The table below lists the basal-plane thermal expansion coefficient at 300 K and product of resistivity and mean free path of 6 crystals of two elements, all calculated with PBEsol in Quantum ESPRESSO.

| crystal | structure | basal-plane thermal expansion coefficient at 300 K (×10⁻⁶/K) | resistivity × mean free path (×10⁻¹⁶ Ω m²) |
|---|---|---|---|
| Al3Cu | I4/mmm | 20.8 | 6.179 |
| PdSb | NiAs type | 11.7 | 10.114 |
| AlRu | NiAs type | 9.3 | 7.578 |
| LaHg2 | P6/mmm | 9.1 | 11.833 |
| CaSi2 | R-3m | 7.1 | 37.200 |
| MoSi2 | I4/mmm | 6.2 | 51.785 |

There is a general tendency for the product of resistivity and mean free path to decrease as the basal-plane thermal expansion coefficient at 300 K increases, with some departures from it. A case that does not fit is the comparison of PdSb (basal-plane thermal expansion coefficient at 300 K 11.7 ×10⁻⁶/K, product of resistivity and mean free path 10.114 ×10⁻¹⁶ Ω m²) with AlRu (basal-plane thermal expansion coefficient at 300 K 9.3 ×10⁻⁶/K, product of resistivity and mean free path 7.578 ×10⁻¹⁶ Ω m²), where the larger basal-plane thermal expansion coefficient at 300 K is accompanied by a larger product of resistivity and mean free path.